Calculations with r2SCAN in VASP were carried out for 14 crystals that contain oxygen, and the resulting volume per atom and effective hole mass are collected below.

```
crystal    structure  volume per atom (Å³)  hole mass (mₑ)
TiSnPb2O6      Fm-3m                12.781           0.574
ZrSnPb2O6         Pm                14.270           0.925
AlCdNO        Pmc2_1                12.805           1.069
KSiAsO           R3m                32.110           1.081
Sr3Ga2O6      I4/mmm                13.691           1.120
Zn4SiGeO8       P3m1                10.956           1.347
LiLaNb2O7      I-4m2                13.384           1.518
GaAsO3           R3m                12.498           1.617
NbFeO4          P2/c                10.887           1.633
ScPO4           Cmmm                 9.566           1.919
SrSO3         P2_1/m                14.137           2.350
Ge2SnS2O4         P1                17.870           2.392
Bi2TeO6         Cmce                13.407           2.634
ScTaO4          C2/m                13.764           7.028
```

For KSiAsO, a volume per atom of 32.110 Å³ is obtained, the largest in the table. The smallest, 9.566 Å³, is obtained for ScPO4. The effective hole mass and the volume per atom do not appear to be related in any clear way here. For AlCdNO (1.069 mₑ) and KSiAsO (1.081 mₑ), the effective hole mass is nearly the same, whereas the volume per atom is 12.805 Å³ for the former and 32.110 Å³ for the latter.